Calculations with rSCAN in VASP 6.6.1 gave the band gaps shown below for 10 crystals that contain lead. Structures: relaxed in advance with PBEsol, not with the method used for these values. Mean atomic mass is derived from the formula, not from the calculations.

```json
[
  {"crystal": "BaZr2PbO6 (Pmm2)", "band gap (eV)": 3.9, "mean atomic mass (u)": 62.30},
  {"crystal": "Cs2Pb2Br3F3 (Pmm2)", "band gap (eV)": 3.3, "mean atomic mass (u)": 97.69},
  {"crystal": "PbZrO3 (Pnma)", "band gap (eV)": 3.1, "mean atomic mass (u)": 69.28},
  {"crystal": "Ba3Nb2PbO9 (P6_3/mmc)", "band gap (eV)": 3.0, "mean atomic mass (u)": 63.27},
  {"crystal": "CdPbSb4O12 (P-31m)", "band gap (eV)": 2.3, "mean atomic mass (u)": 55.48},
  {"crystal": "Pb2SeS (Pmn2_1)", "band gap (eV)": 0.5, "mean atomic mass (u)": 131.36},
  {"crystal": "SiGe2Pb (R3m)", "band gap (eV)": 0.0, "mean atomic mass (u)": 95.14},
  {"crystal": "SnPb (R-3m)", "band gap (eV)": 0.0, "mean atomic mass (u)": 162.95},
  {"crystal": "Zr3Hf2Pb (P-6m2)", "band gap (eV)": 0.0, "mean atomic mass (u)": 139.64},
  {"crystal": "La2HgSi2Pb (Imm2)", "band gap (eV)": 0.0, "mean atomic mass (u)": 123.63}
]
```

Sorting by band gap shows a tendency: a larger band gap is usually paired with a lower mean atomic mass. Cs2Pb2Br3F3 departs from the tendency relative to CdPbSb4O12: a larger band gap (3.3 eV against 2.3 eV) with a higher mean atomic mass (97.69 u against 55.48 u).